For this exercise I calculated the change in volume per atom and density of states near the Fermi level of 14 point defects in crystals that contain tin with PBE, running CP2K, and collected the results in the table below.

```
crystal,crystal structure,defect,change in volume (%),DOS within 0.4 eV of the Fermi level (states/eV per atom)
SiGe2Sn3,P3m1,25% P,0.25,0.184
Si2Ge7Sn,R3m,16.7% Ga,0.34,0.107
Si2Ge3Sn5,Cm,11.1% Al,0.03,0.134
Sn,Cmce,3.12% Pb,0.06,0.536
PtSn,NiAs type,6.25% Ag,0.68,0.411
Ge7Sn,Amm2,7.14% As,1.66,0.159
Si2GeSn,R3m,"25% Sb, −2.4% biaxial strain in the (0001) plane",1.82,0.214
Si3GeSn4,Pm,12.5% Sb,0.98,0.208
SnC,Pnnm,6.25% As,-0.82,0.165
Sr4Sn2BiSbP4,I4mm,"Ba-doped, cell of 24 atoms",1.54,0.320
SiGeSn2,Pmm2,25% As,-3.13,0.327
Ge2Sn,P3m1,"Si-doped, cell of 24 atoms",-0.61,0.092
SiGe2Sn,P3m1,25% In,-0.53,0.153
Ge4Sn,C2/m,12.5% P,-1.36,0.167
```

Of all entries, Si2GeSn with 25% Sb has the largest change in volume per atom, at 1.82 %, and SiGeSn2 with 25% As the smallest, at −3.13 %. In this table, change in volume per atom and density of states near the Fermi level are not related in any clear way.